# Table of band gaps for crystals of space group Pnma

For 10 crystals of space group Pnma, I calculated the band gaps with GLLB-SC in GPAW 26.7.0. The results are in the table below. All structures had first been relaxed with PBE+D3(BJ), and the calculations were made on those. Unlike the other columns, the mean atomic mass is taken from the formula rather than from the calculations.

```
crystal,mean atomic mass (u),band gap (eV)
As2S3,49,2.0
Sb2S3,68,2.0
SbSBr,78,2.8
BiSCl,92,3.1
SbSI,94,2.7
Sb2Se3,96,1.5
BiSBr,107,3.3
BiSeCl,108,3.0
BiSI,123,3.1
BaI2,130,5.7
```

The band gap ranges from 1.5 eV for Sb2Se3 to 5.7 eV for BaI2. Crystals with a larger band gap tend, on the whole, to have a higher mean atomic mass as well. For SbSBr and Sb2Se3 the tendency is reversed. The band gap is 2.8 eV for SbSBr and 1.5 eV for Sb2Se3, while the mean atomic mass is 78 u and 96 u, so that the mean atomic mass of SbSBr is lower despite its larger band gap.